Calculated electron affinity, ionisation energy and band gap of films that contain scandium

Every value in the table below is a calculated one: VASP was used with SCAN to obtain the electron affinity, ionisation energy and band gap of 11 films that contain scandium. Before these calculations, the structures had been relaxed with another method, PBE.

| crystal | crystal structure | film | electron affinity (eV) | ionisation energy (eV) | band gap (eV) |
|---|---|---|---|---|---|
| Sc3AlN4(11-20) | R-3m | 7.8 Å | 2.925 | 3.498 | 0.574 |
| YSc3Ga2In3N9(010) | – | 7 Å, Ga at the surface | 4.215 | 4.834 | 0.619 |
| Sc2GeTe4(100) | I-4m2 | 8.9 Å | 4.198 | 4.856 | 0.657 |
| YSc3Al2In3N9(010) | – | 7 Å, Al at the surface | 3.817 | 4.865 | 1.048 |
| Sc3InN4(010) | P2_1/m | 6.5 Å | 3.151 | 4.260 | 1.109 |
| ScAlN2(11-20) | R-3m | 9.2 Å | 2.595 | 3.943 | 1.349 |
| La2YSc3In3N9(010) | – | 7 Å, La at the surface | 1.895 | 3.452 | 1.557 |
| YScInN3(010) | – | 7 Å, Y at the surface | 2.482 | 4.048 | 1.566 |
| ScGaN2(11-20) | P3m1 | 10.2 Å | 2.373 | 4.528 | 2.155 |
| Li2ScBiS4(010) | C2/m | 3.8 Å | 2.944 | 6.041 | 3.098 |
| LaLu2ScO6(11-20) | – | 8 Å, Sc at the surface | 2.028 | 5.190 | 3.163 |

At one end of the range is LaLu2ScO6(11-20), whose band gap is largest in the table at 3.163 eV, and at the other end is Sc3AlN4(11-20), whose band gap is smallest, at 0.574 eV. A larger electron affinity and a smaller band gap tend to go together in these crystals, even if not every crystal fits the pattern. One exception is worth pointing out: YSc3Al2In3N9(010) has a larger electron affinity than Sc3AlN4(11-20) (3.817 eV against 2.925 eV), but its band gap is larger, 1.048 eV compared with 0.574 eV. Sc3AlN4(11-20) and Li2ScBiS4(010) have nearly the same electron affinity, 2.925 eV and 2.944 eV, but clearly different values of band gap: 0.574 eV and 3.098 eV.